### Table of crystals that contain nitrogen with minimum direct gap, volume per atom and density

This table holds minimum direct gap, volume per atom and density of 10 crystals that contain nitrogen. None of it is measured. I calculated everything with RPBE in Quantum ESPRESSO. The mean atomic mass follows from the formula alone.

| crystal | structure | minimum direct gap (eV) | volume per atom (Å³) | mean atomic mass (u) | density (g/cm³) |
|---|---|---|---|---|---|
| InAlN2 | P3m1 | 0.9 | 13.444 | 42.45 | 5.24 |
| InAlN2 | R-3m | 2.1 | 10.847 | 42.45 | 6.50 |
| YScN2 | P4/mmm | 0.2 | 13.473 | 40.47 | 4.99 |
| YAl2InN4 | P-42m | 1.8 | 13.857 | 39.21 | 4.70 |
| Al2GaInN4 | P-42m | 1.7 | 12.326 | 36.82 | 4.96 |
| YAlN2 | R-3m | 2.2 | 11.772 | 35.98 | 5.07 |
| Al2InBN4 | P-42m | 1.9 | 10.579 | 29.45 | 4.62 |
| ScAlN2 | R-3m | 2.6 | 10.142 | 24.99 | 4.09 |
| Si3N4 | P6_3/m | 4.5 | 10.707 | 20.04 | 3.11 |
| B2PN | R3m | 1.4 | 8.917 | 16.65 | 3.10 |

A larger volume per atom tends to go with a higher mean atomic mass, though not in every case. Compare YAl2InN4 and InAlN2 (R-3m). The volume per atom of YAl2InN4 is larger (13.857 Å³ against 10.847 Å³), but its mean atomic mass, 39.21 u, is lower than that of InAlN2 (R-3m), 42.45 u. For InAlN2 (R-3m) and Si3N4 the volume per atom is almost equal (10.847 Å³, 10.707 Å³). Their mean atomic masses differ clearly, 42.45 u and 20.04 u. 3 crystals contain yttrium. Their volume per atom averages 13.034 Å³, against 10.995 Å³ for the remaining ones.